Calculated bulk modulus, lattice parameter a and maximum zone-centre phonon frequency without LO shift of crystals with the zinc-blende structure

This table holds calculated bulk modulus, lattice parameter a and maximum zone-centre phonon frequency without LO shift for 9 crystals with the zinc-blende structure. The calculations were done in CP2K at the optB88-vdW level.

| crystal | bulk modulus (GPa) | a (Å) | max. phonon at Γ, no LO shift (cm⁻¹) |
|---|---|---|---|
| SiC | 212 | 4.38 | 779 |
| GaN | 170 | 4.57 | 528 |
| SiGe | 71 | 5.62 | 396 |
| AlAs | 67 | 5.74 | 349 |
| GaP | 76 | 5.52 | 343 |
| SiSn | 52 | 6.10 | 334 |
| AlSb | 48 | 6.24 | 307 |
| GaAs | 59 | 5.78 | 253 |
| InAs | 48 | 6.22 | 201 |

The lattice parameter a ranges from 4.38 Å for SiC to 6.24 Å for AlSb. On the whole, a higher bulk modulus goes together with a smaller lattice parameter a in this table.